## Calculated band gap and effective electron mass of crystals that contain chlorine

The table below lists band gap and effective electron mass for 7 crystals that contain chlorine, all calculated at the LAK level with VASP. As input, the calculations used structures previously relaxed with PBE+D3(BJ).

| crystal | structure | band gap (eV) | electron mass (mₑ) |
|---|---|---|---|
| HgICl | P-4m2 | 1.103 | 0.23 |
| SiPbCl6 | C2 | 4.047 | 1.45 |
| Bi2S2BrCl | Pmn2_1 | 2.470 | 0.48 |
| ZrSnN2Cl2 | C2/m | 1.875 | 0.67 |
| Bi4S4BrCl3 | Pm | 2.411 | 0.60 |
| ScTaCl8 | P2 | 2.461 | 2.97 |
| LiInNCl | R3m | 1.748 | 0.23 |

Crystals with a larger effective electron mass mostly have a larger band gap as well, though not in every case. Against this trend, ZrSnN2Cl2 has a larger effective electron mass than Bi2S2BrCl (0.67 mₑ and 0.48 mₑ), but its band gap of 1.875 eV is smaller than the 2.470 eV of Bi2S2BrCl. Some of these crystals exist only on paper, and calculations like these do not tell whether all of them can be made.